**Computed mean nearest-neighbour distance and density for a set of crystals that contain carbon**

Here we look at 19 crystals that contain carbon. Their mean nearest-neighbour distance and density, as listed below, are results of calculations with r2SCAN, performed in VASP 6.6.1. The mean atomic mass is included for comparison. It is fixed by the formula and is not a computed result.

| crystal | structure | mean nearest-neighbour distance (Å) | mean atomic mass (u) | density (g/cm³) |
|---|---|---|---|---|
| Cs4PbTeC | R3m | 3.25 | 125 | 3.73 |
| Hf3CN2 | Cmmm | 2.27 | 96 | 13.51 |
| ZrHf2TiC2N2 | P3m1 | 2.25 | 69 | 9.77 |
| ZrNbC | P3m1 | 2.24 | 65 | 7.03 |
| Hf3Ti2Nb2C7 | Imm2 | 2.23 | 64 | 9.29 |
| TaWC2 | P-6m2 | 2.22 | 97 | 14.72 |
| TaNbCN | P4/mmm | 2.22 | 75 | 11.38 |
| TaSiSnC | P3m1 | 2.19 | 85 | 8.32 |
| V4AsPC2 | P-3m1 | 2.17 | 42 | 6.07 |
| Nb3MoCN2 | I4mm | 2.14 | 59 | 8.28 |
| Ti5CN4 | C2/m | 2.11 | 31 | 5.29 |
| Ga4In3TlC6 | Pm | 2.05 | 64 | 6.90 |
| ZnNi3C | Pm-3m | 2.02 | 51 | 8.06 |
| HfSiC2 | Pmc2_1 | 1.95 | 58 | 7.56 |
| NbMoSi3C5 | P3m1 | 1.93 | 33 | 4.79 |
| SrC2 | P-1 | 1.76 | 37 | 3.23 |
| SnC7 | P-43m | 1.71 | 25 | 5.20 |
| Na3MnPCO7 | P2_1/m | 1.68 | 21 | 3.03 |
| B4C | R-3m | 1.62 | 11 | 2.49 |

Of the crystals in the table, TaWC2 has the highest density, 14.72 g/cm³, and B4C has the lowest, 2.49 g/cm³. There is a general tendency for the density to be higher where the mean atomic mass is higher.

The tendency does not hold for every pair. Compare Cs4PbTeC and Nb3MoCN2: Cs4PbTeC has the higher mean atomic mass (125 u against 59 u), while its density is lower (3.73 g/cm³ against 8.28 g/cm³). Why is Cs4PbTeC less dense than Nb3MoCN2 when its atoms are heavier? Its atoms take up more room (55.92 Å³ against 11.88 Å³), and since density is the mean atomic mass divided by the volume per atom, this is enough to give Cs4PbTeC the lower density. Averaged over the 3 crystals that contain tantalum, the density comes to 11.47 g/cm³, compared with 6.51 g/cm³ for the others.